## Computed values of density, refractive index at 193 nm and mean nearest-neighbour distance for crystals that contain mercury

VASP calculations at the r2SCAN level were carried out for 14 crystals that contain mercury, and the resulting density, refractive index at 193 nm and mean nearest-neighbour distance are tabulated below.

```
crystal       structure  density (g/cm³)  refractive index at 193 nm  mean nearest-neighbour distance (Å)
Cu2HgGeTe3S          Cm              6.4                         1.8                               2.4496
Cu2HgGeTe4        I-42m              6.6                         1.6                               2.6128
HgSe           P6_3/mmc              7.9                         1.7                               2.6218
Ag2HgSnSe2S2       Amm2              6.0                         2.1                               2.5124
Cu2HgGeTe2S2       Fmm2              6.2                         1.9                               2.4229
CdHgSn2Se2         Pccm              7.3                         0.8                               2.8471
Ag2HgSnSe2S2       Fmm2              6.0                         2.1                               2.5113
CdHgS2           P4/mmm              7.5                         1.3                               2.7462
Mg5HgO6           P-6m2              4.7                         1.9                               2.0580
CuAgHgSiSe4         I-4              6.2                         2.1                               2.4075
HgSnSe             Cmme              7.9                         0.9                               2.8293
Cd3HgS4           Pm-3m              6.7                         1.5                               2.7395
Mg2HgAs2           P3m1              6.1                         1.0                               2.7237
Ag2HgSnSe2S2         Cm              6.0                         2.1                               2.5081
```

Crystals with a larger mean nearest-neighbour distance tend to have a lower refractive index at 193 nm. This tendency is not followed by Ag2HgSnSe2S2 (Amm2) and Cu2HgGeTe3S. Although Ag2HgSnSe2S2 (Amm2) has the larger mean nearest-neighbour distance (2.5124 Å against 2.4496 Å), its refractive index at 193 nm is higher (2.1 against 1.8). For the 4 crystals that contain silver, the refractive index at 193 nm averages 2.1, whereas the remaining crystals average 1.4.